Using VASP with PBE, we obtained the gap between filled and empty levels, maximum atomic spin moment and change in volume per atom of 14 point defects in crystals that contain sulfur, listed in the table below.

| crystal | crystal structure | defect | gap between filled and empty levels (eV) | max. spin moment of an atom (μB) | change in volume (%) |
|---|---|---|---|---|---|
| Rh2S3 | R-3c | Ni-doped, cell of 30 atoms | 0.000 | 0.51 | -0.567 |
| Rb2GeS3 | C2/m | 16.7% N | 0.439 | 0.56 | -5.488 |
| Co3Sn2S2 | R-3m | 12.5% Sb | 0.000 | 0.45 | 0.071 |
| Tl2SnAs2S6 | P-3 | Pb-doped, cell of 33 atoms | 0.000 | 0.07 | 0.831 |
| Zn4CdS5 | R3m | 20% N | 0.000 | 0.50 | -4.883 |
| Mg2SnS4 | Pnma | Au-doped, cell of 28 atoms | 0.121 | 0.29 | 0.771 |
| S | P3_221 | I-doped, cell of 27 atoms | 0.430 | 0.18 | 3.361 |
| AlInCu2S4 | I-4 | Co-doped, cell of 32 atoms | 0.000 | 1.76 | -0.071 |
| CdS | wurtzite | Au-doped, −0.8% biaxial strain in the (0001) plane, cell of 36 atoms | 0.000 | 0.23 | -0.199 |
| Rb2PtS2 | Immm | 14.3% Au | 0.239 | 0.27 | 0.998 |
| ZnS | Cmc2_1 | 6.25% As, −1% biaxial strain in the (10-10) plane | 0.000 | 0.21 | 0.867 |
| Cu3AsS4 | Pmn2_1 | Co-doped, cell of 32 atoms | 0.000 | 1.64 | 0.221 |
| CsSbS2 | P2_1/c | 12.5% Cl | 0.510 | 0.27 | 3.319 |
| Hf2SN2 | P6_3/mmc | Si-doped, cell of 30 atoms | 0.000 | 0.15 | 4.469 |

The maximum atomic spin moment is largest for Co-doped AlInCu2S4 at 1.76 μB and smallest for Pb-doped Tl2SnAs2S6 at 0.07 μB. The table shows a tendency for the maximum atomic spin moment to drop as the change in volume per atom rises. Au-doped Mg2SnS4 and Au-doped CdS go against this tendency. Au-doped Mg2SnS4 has the larger change in volume per atom (0.771 % against -0.199 %), yet its maximum atomic spin moment, 0.29 μB, is larger than that of Au-doped CdS, 0.23 μB.